**Table of lattice parameter c and net spin moment per atom for crystals of space group Cmmm that contain carbon**

The table below lists the lattice parameter c and net spin moment per atom of 6 crystals of space group Cmmm that contain carbon, calculated with PBE+U in VASP 6.6.1.

```
crystal,c (Å),net moment per atom (μB)
Eu2NiPt2C6,3.365,1.247
Gd4Ni13C4,3.888,1.335
Eu7Tl3C2,5.114,4.248
Gd5Re2C7,3.475,2.528
Gd2AgC10,3.445,0.000
Gd5Re2B2C5,3.454,2.532
```

At 5.114 Å, the lattice parameter c of Eu7Tl3C2 is the largest in the set. At the other end, Eu2NiPt2C6 has a lattice parameter c of 3.365 Å. The lattice parameter c and the net spin moment per atom broadly move together: crystals with a larger lattice parameter c mostly show a larger net spin moment per atom. Compare Gd4Ni13C4 with Gd5Re2B2C5: the former has the larger lattice parameter c, at 3.888 Å against 3.454 Å, but its net spin moment per atom of 1.335 μB is smaller than the 2.532 μB of Gd5Re2B2C5.